Calculated mean nearest-neighbour distance, surface energy and work function for films that contain palladium

Calculated with PBE in GPAW: mean nearest-neighbour distance, surface energy and work function for 10 films that contain palladium.

```
crystal          crystal structure   film  mean nearest-neighbour distance (Å)  surface energy (J/m²)  work function (eV)
Ti2Pd(110)                  I4/mmm  4.4 Å                                2.657                  1.836                4.19
PdRuGe2(010)                Pmn2_1  5.8 Å                                2.494                  1.806                4.76
PdIrGe(100)                 P4/nmm  9.7 Å                                2.466                  1.348                4.91
PdGe(010)                     Pnma  7.2 Å                                2.484                  1.070                4.46
Li2AlPd(110)                 F-43m  8.6 Å                                2.561                  0.983                3.91
SrZnPdSi2(100)               I-4m2  4.3 Å                                2.535                  0.928                3.11
NaScPd2(110)                P4/mmm  6.8 Å                                2.803                  0.880                3.46
PdPtSi4(11-20)                R-3m  4.4 Å                                2.483                  0.858                4.58
Na4PdPtAs4(100)               C2/m  6.8 Å                                2.712                  0.251                2.31
PdSe2(001)                    Pa-3  6.3 Å                                2.489                  0.183                5.11
```

Mean nearest-neighbour distance spans from 2.466 Å for PdIrGe(100) to 2.803 Å for NaScPd2(110). A larger work function generally goes with a smaller mean nearest-neighbour distance here, though not in every case.

One exception: the work function of Ti2Pd(110) is larger than that of SrZnPdSi2(100), 4.19 eV against 3.11 eV, yet its mean nearest-neighbour distance, 2.657 Å, is larger than 2.535 Å. The same holds for PdRuGe2(010) and PdGe(010), with 4.76 eV and 4.46 eV for work function, and 2.494 Å and 2.484 Å for mean nearest-neighbour distance. So PdRuGe2(010) combines the larger work function with the larger mean nearest-neighbour distance.